Table of maximum instantaneous d-shell moment and band gap for crystals of space group P6_3/mmc that contain oxygen

Below are 6 crystals of space group P6_3/mmc that contain oxygen with their maximum instantaneous d-shell moment and band gap. The values come from PBEsol+DMFT calculations run in w2dynamics. Before these calculations, the structures had been relaxed with r2SCAN. The calculations assume a paramagnet at 600 K. The mean atomic mass is taken from the formula of each crystal. It is not a result of the calculations.

```
crystal  mean atomic mass (u)  max. instantaneous moment of a d shell (μB)  band gap (eV)
AlCuO2                   30.6                                         0.37            4.1
BaPdO3                   58.3                                         1.11            2.6
SrNiO3                   38.9                                         1.18            1.9
BaNbO3                   55.6                                         1.46            0.0
LiNbO2                   33.0                                         1.51            1.8
RuPbO3                   71.3                                         2.02            0.0
```

Crystals with a larger maximum instantaneous d-shell moment tend to have a smaller band gap. Not every crystal fits. LiNbO2 has the larger maximum instantaneous d-shell moment (1.51 μB, against 1.46 μB for BaNbO3) but the larger band gap (1.8 eV, against 0.0 eV).